## Calculated gap between filled and empty levels and change in volume per atom of oxygen-doped crystals that contain sulfur

The following table reports calculated gap between filled and empty levels and change in volume per atom for 7 oxygen-doped crystals that contain sulfur, obtained with r2SCAN in the unnamed code.

| crystal | crystal structure | defect | gap between filled and empty levels (eV) | change in volume (%) |
|---|---|---|---|---|
| ZnAg2SiS4 | Pc | O-doped, cell of 32 atoms | 2.2 | -1.58 |
| CuBS2 | I-42d | O-doped, cell of 32 atoms | 2.0 | -1.10 |
| Ag2HgSiSe2S2 | C2 | O-doped, cell of 32 atoms | 0.6 | -2.30 |
| Cu2ZnSnS4 | I-42m | O-doped, cell of 32 atoms | 0.1 | -2.47 |
| LiScS2 | R-3m | O-doped, cell of 52 atoms | 2.0 | -0.74 |
| PdS | P4_2/m | O-doped, cell of 32 atoms | 0.1 | -2.31 |
| CaCu2S2 | P-3m1 | O-doped, cell of 45 atoms | 1.6 | 0.77 |

For the majority of entries, a crystal whose change in volume per atom is larger than that of another also has a larger gap between filled and empty levels. Comparing O-doped CaCu2S2 and O-doped ZnAg2SiS4 shows a deviation from this behaviour, since O-doped CaCu2S2 combines a larger change in volume per atom (0.77 % against -1.58 %) with a gap between filled and empty levels that is smaller (1.6 eV against 2.2 eV).